### Point defects in crystals that contain rhenium: maximum shift of a host atom and defect formation energy

What follows are the calculated maximum shift of a host atom and defect formation energy of 9 point defects in crystals that contain rhenium. The method was PET-OMAD-S, and the program was UPET.

```
crystal     crystal structure                                                               defect  max. shift of a host atom (Å)  defect formation energy (eV)
Hf9Re4O3             P6_3/mmc                                    Re interstitial, cell of 33 atoms                            0.1                          0.89
TaRe                     Cmmm                                  Re-on-Ta antisite, cell of 32 atoms                            0.0                          0.19
ReMo3                  P4/mmm                 Mo vacancy (next to 4 Mo and 4 Re), cell of 31 atoms                            0.0                          2.46
Re                        hcp                                    Re interstitial, cell of 49 atoms                            1.5                          7.59
AlRe2B2                  Cmmm                                         Al vacancy, cell of 24 atoms                            0.1                          1.30
ReWO6                  P4/mmm                                   W-on-Re antisite, cell of 32 atoms                            0.0                         −1.73
Re3MoTe4S4                R3m                                    Re interstitial, cell of 49 atoms                            1.3                          3.95
Na2Re2AsP                P4mm  As vacancy, +3% biaxial strain in the (001) plane, cell of 23 atoms                            0.5                          3.34
NbReSi4                  C2/m                                  Re-on-Nb antisite, cell of 36 atoms                            0.0                          0.91
```

The defect formation energy is highest for the Re interstitial in Re (7.59 eV) and lowest for the W-on-Re antisite in ReWO6 (−1.73 eV). Crystals with a higher defect formation energy tend to have a larger maximum shift of a host atom as well. The tendency does not hold for the Mo vacancy in ReMo3 and the Re interstitial in Hf9Re4O3. Of the two, the Mo vacancy in ReMo3 has the higher defect formation energy, at 2.46 eV compared with 0.89 eV. But its maximum shift of a host atom of 0.0 Å is smaller than the 0.1 Å of the Re interstitial in Hf9Re4O3. All defects here are neutral. Their energies assume that atoms are exchanged with the pure elements.